In this exercise we work with 10 crystals that contain aluminium, whose Young's modulus and bulk modulus were computed at the PET-OMat-S level in UPET. The mean atomic mass is not a calculated result: it follows directly from the formula.

| crystal | structure | Young's modulus (GPa) | bulk modulus (GPa) | mean atomic mass (u) |
|---|---|---|---|---|
| Al2Ni3Sb2 | Cm | 136.9 | 114 | 68 |
| Al4Sn | R-3m | 22.3 | 58 | 45 |
| Ti5Al4Cu | P4/mmm | 141.6 | 111 | 41 |
| Al2Ni4BiSb | Pm | 107.5 | 115 | 77 |
| TaNbAl10Pt4 | Cmmm | 138.8 | 137 | 83 |
| AlGa3Sb3P | R3m | 76.8 | 51 | 79 |
| Al3Ga2SbAs4 | I-4m2 | 89.9 | 60 | 64 |
| AlFeCo3Pd3 | P-4m2 | 130.4 | 143 | 72 |
| Al5GaP5N | Cm | 126.3 | 87 | 31 |
| Al2SbAs | P4/mmm | 51.4 | 60 | 63 |

If the rows are compared pairwise, the one with the higher bulk modulus usually also has the higher Young's modulus. Compare AlFeCo3Pd3 with Ti5Al4Cu. With 143 GPa against 111 GPa, AlFeCo3Pd3 has the higher bulk modulus, and still its Young's modulus is lower: 130.4 GPa against 141.6 GPa. The Young's modulus ranges from 22.3 GPa for Al4Sn up to 141.6 GPa for Ti5Al4Cu.